## Computed elastic constant C13, formation energy and elastic constant C11 of crystals that contain iridium

For 17 crystals that contain iridium, the elastic constant C13, formation energy and elastic constant C11 were calculated with MACE-MPA-0, using MACE, and are given in the following table.

| crystal | structure | C13 (GPa) | formation energy (eV/atom) | C11 (GPa) |
|---|---|---|---|---|
| NiIrSn4 | P4/mmm | 64 | -0.232 | 121.8 |
| Co8Ag3Ir3 | P3m1 | 92 | 0.223 | 356.8 |
| Ta3Ir3SiGe2 | P-6 | 197 | -0.479 | 320.0 |
| ScIr6AsP3 | P-6 | 206 | -0.515 | 297.2 |
| Co2IrSi6 | P-3m1 | 141 | -0.477 | 255.0 |
| Mn2Pt3Ir3B2 | P4mm | 131 | -0.104 | 408.7 |
| ThZnIr | P-62m | 104 | -0.749 | 162.5 |
| CoIrMo2 | P3m1 | 127 | 0.102 | 314.1 |
| Ti4FeNiIr2 | R-3m | 122 | -0.649 | 261.7 |
| FeCoIr6 | P4/mmm | 228 | 0.000 | 521.9 |
| Ni2Ir5Si2Ge2 | P3m1 | 173 | -0.261 | 300.9 |
| CoIrRu | P3m1 | 137 | 0.096 | 583.7 |
| YIr5 | P6/mmm | 165 | -0.261 | 329.0 |
| FeAuIr6 | P4/mmm | 229 | 0.174 | 451.5 |
| NiIrSi4 | R-3m | 148 | -0.425 | 202.9 |
| Zr2AuIrSn2 | R3m | 75 | -0.665 | 181.9 |
| NiIr2Ru | P3m1 | 190 | 0.064 | 581.6 |

The formation energy ranges from -0.749 eV/atom for ThZnIr to 0.223 eV/atom for Co8Ag3Ir3. The elastic constant C11 and the formation energy tend to rise together across the table. The tendency does not hold for ScIr6AsP3 and NiIrSn4. With an elastic constant C11 of 297.2 GPa, ScIr6AsP3 exceeds NiIrSn4 (121.8 GPa), but the formation energy of ScIr6AsP3, -0.515 eV/atom, is lower than that of NiIrSn4, -0.232 eV/atom. The tendency is also violated by Mn2Pt3Ir3B2 relative to CoIrMo2. With 408.7 GPa, the elastic constant C11 of Mn2Pt3Ir3B2 is higher than the 314.1 GPa of CoIrMo2, whereas the formation energy of Mn2Pt3Ir3B2 is lower, at -0.104 eV/atom against 0.102 eV/atom. It should be kept in mind that these calculations say nothing about whether all of the crystals can be made. Several of them exist only on paper.